The table below lists the elastic constant C44 and elastic constant C33 of 16 crystals that contain gallium. All values were calculated with optB88-vdW in CP2K 2026.2.

```
crystal    structure  C44 (GPa)  C33 (GPa)
GaP         P6_3/mmc        2.6         19
GaInSe2        P-6m2        9.1         46
GaInSe2          R3m        9.5         40
GaInS2         P-6m2       10.2         32
GaAgO2          R-3m       14.0        394
AlGaBi2         P3m1       16.7         78
AlGaInSb3       P3m1       21.6         85
AlGaBi2        I-42d       25.9         55
AlGaSbAs        P3m1       26.6        119
AlGaInAs3       P3m1       29.1        120
YGaN2          P-4m2       29.5        159
GaAlSb2        P-4m2       36.5         74
GaAlAs2        P-4m2       51.3        100
AlGa2As2P      I-4m2       55.1        106
GaAlP2         P-4m2       63.5        125
GaN         wurtzite       87.0        354
```

As a general tendency, the elastic constant C33 and the elastic constant C44 rise together: crystals whose elastic constant C33 is higher usually have a higher elastic constant C44. This does not hold for GaAgO2 and GaAlSb2. Although GaAgO2 has the higher elastic constant C33 of the two (394 GPa against 74 GPa), its elastic constant C44 is lower, at 14.0 GPa against 36.5 GPa.